## Computed minimum direct gaps for a set of crystals that contain silver

The table lists the minimum direct gaps of 7 crystals that contain silver, calculated with PBE0@PBE in GPAW. Prior to the calculations, each structure was relaxed using PBE+D3(BJ). The column of mean atomic mass derives from composition alone.

| crystal | minimum direct gap (eV) | mean atomic mass (u) |
|---|---|---|
| YAgH4O4 (P2/m) | 4.3 | 26 |
| Ag4I2BrCl (I4mm) | 2.8 | 100 |
| AgSbH4O4 (P2/m) | 3.6 | 30 |
| AgBiH4O4 (P2/m) | 3.5 | 38 |
| AgAsH4O4 (P2/m) | 3.9 | 25 |
| Ag3AuI4 (P3m1) | 2.6 | 129 |
| AgAuI2 (P3m1) | 2.4 | 140 |

YAgH4O4 shows the largest minimum direct gap of the set, 4.3 eV, and AgAuI2 the smallest, 2.4 eV. The minimum direct gap and the mean atomic mass broadly move in opposite directions across the table.

YAgH4O4 and AgAsH4O4 depart from this. YAgH4O4 has the larger minimum direct gap (4.3 eV against 3.9 eV), yet its mean atomic mass is higher (26 u against 25 u). The minimum direct gap decreases at every step along AgAsH4O4 3.9 eV, AgSbH4O4 3.6 eV, AgBiH4O4 3.5 eV, where a single element is replaced by the one below it in the same group. Dividing the table by whether the crystals contain oxygen gives 4 crystals with a mean minimum direct gap of 3.8 eV and a remainder with a mean of 2.6 eV.